We report the band gaps of 9 crystals of space group R-3. The values were obtained from PBE calculations in GPAW 26.7.0. The geometries come from an earlier relaxation with PBEsol. The mean atomic mass follows from the formula alone and does not come from the calculations.

```json
[
  {"crystal": "LiPF6", "mean atomic mass (u)": 18.99, "band gap (eV)": 7.7},
  {"crystal": "MgSiO3", "mean atomic mass (u)": 20.08, "band gap (eV)": 6.1},
  {"crystal": "Li8HfO6", "mean atomic mass (u)": 22.00, "band gap (eV)": 5.5},
  {"crystal": "LiTaO3", "mean atomic mass (u)": 47.18, "band gap (eV)": 4.5},
  {"crystal": "GePbB2O6", "mean atomic mass (u)": 39.74, "band gap (eV)": 3.7},
  {"crystal": "Mg3TeO6", "mean atomic mass (u)": 29.65, "band gap (eV)": 3.0},
  {"crystal": "TaHO3", "mean atomic mass (u)": 45.99, "band gap (eV)": 2.8},
  {"crystal": "In6TeO12", "mean atomic mass (u)": 53.08, "band gap (eV)": 1.3},
  {"crystal": "NbBiH2O6", "mean atomic mass (u)": 39.99, "band gap (eV)": 1.1}
]
```

On the whole, the band gap and the mean atomic mass move in opposite directions, with a larger band gap mostly matching a lower mean atomic mass. LiTaO3 and Mg3TeO6 run against this tendency. LiTaO3 has the larger band gap of the two (4.5 eV against 3.0 eV), yet its mean atomic mass is higher (47.18 u against 29.65 u). For the 3 crystals that contain lithium, the mean band gap is 5.9 eV. The remaining crystals average 3.0 eV. The band gap is largest for LiPF6 and smallest for NbBiH2O6.